Work function and density of states near the Fermi level for a set of films with (110) faces

In the following table, 13 films with (110) faces are compared by their work function and density of states near the Fermi level, each value calculated with PBEsol in VASP. Before these calculations, all structures were relaxed with PBE.

\begin{tabular}{lrrrr}
\hline
crystal & crystal structure & film & work function (eV) & DOS within 0.2 eV of the Fermi level (states/eV per atom) \\
\hline
NiCuIrRu(110) & Pmm2 & 6.5 Å & 5.177 & 1.269 \\
LiInCdNi(110) & F-43m & 6.8 Å & 4.078 & 0.503 \\
TiAlAgRu(110) & F-43m & 6.6 Å & 4.471 & 0.761 \\
NiSi2(110) & fluorite & 9.6 Å & 4.831 & 0.339 \\
TiAl(110) & P4/mmm & 4.0 Å & 3.966 & 2.178 \\
GaCo(110) & CsCl type & 8.1 Å & 4.932 & 0.822 \\
TiAlNiRu(110) & P4mm & 8.7 Å & 4.585 & 0.497 \\
TiRe2Mo(110) & Heusler & 11.0 Å & 4.760 & 0.896 \\
Mo(110) & bcc & 6.7 Å & 4.780 & 1.030 \\
TiSi(110) & rock salt & 9.0 Å & 4.535 & 0.713 \\
ZrN(110) & rock salt & 6.5 Å & 3.022 & 0.488 \\
MoSiGe(110) & I4mm & 4.6 Å & 4.335 & 0.755 \\
Nb(110) & bcc & 4.7 Å & 4.529 & 1.419 \\
\hline
\end{tabular}

- Here, work function and density of states near the Fermi level vary without any clear connection between them.
- At one end of the range lies NiCuIrRu(110), with a work function of 5.177 eV. At the other lies ZrN(110), with 3.022 eV.
- For TiAlNiRu(110), the work function is 4.585 eV and the density of states near the Fermi level is 0.497 states/eV per atom. For Nb(110), the work function is nearly the same at 4.529 eV, while the density of states near the Fermi level is clearly different at 1.419 states/eV per atom.